Summary of mean nearest-neighbour distance and band gap for crystals of space group R-3

The table lists the mean nearest-neighbour distance and band gap of 14 crystals of space group R-3, calculated with AM05 in SIESTA.

\begin{tabular}{lrr}
\hline
crystal & mean nearest-neighbour distance (Å) & band gap (eV) \\
\hline
Si & 2.3658 & 0.00 \\
Ti3NiS6 & 2.3612 & 0.00 \\
Sn & 2.8684 & 0.00 \\
Ge & 2.4982 & 0.00 \\
Li2NbBiS6 & 2.4688 & 0.00 \\
Li2NbBiSe6 & 2.6144 & 0.00 \\
AlCoO3 & 1.8677 & 1.01 \\
Li2NbBiO6 & 1.9937 & 1.05 \\
La2AlBiO6 & 2.0690 & 1.94 \\
LiBiF6 & 2.0374 & 2.18 \\
CdTiO3 & 1.9517 & 3.01 \\
La2O3 & 2.3813 & 3.71 \\
La2CdSiO6 & 1.9736 & 3.72 \\
LiTaO3 & 1.9596 & 4.47 \\
\hline
\end{tabular}

At the top of the range in mean nearest-neighbour distance stood Sn with 2.8684 Å, and at the bottom AlCoO3 with 1.8677 Å. A larger mean nearest-neighbour distance tended to go with a smaller band gap. This did not hold for La2O3 and AlCoO3. La2O3 had a larger mean nearest-neighbour distance (2.3813 Å, against 1.8677 Å for AlCoO3), and yet its band gap was larger: 3.71 eV against 1.01 eV.

Band gaps calculated with AM05 are usually smaller than measured ones.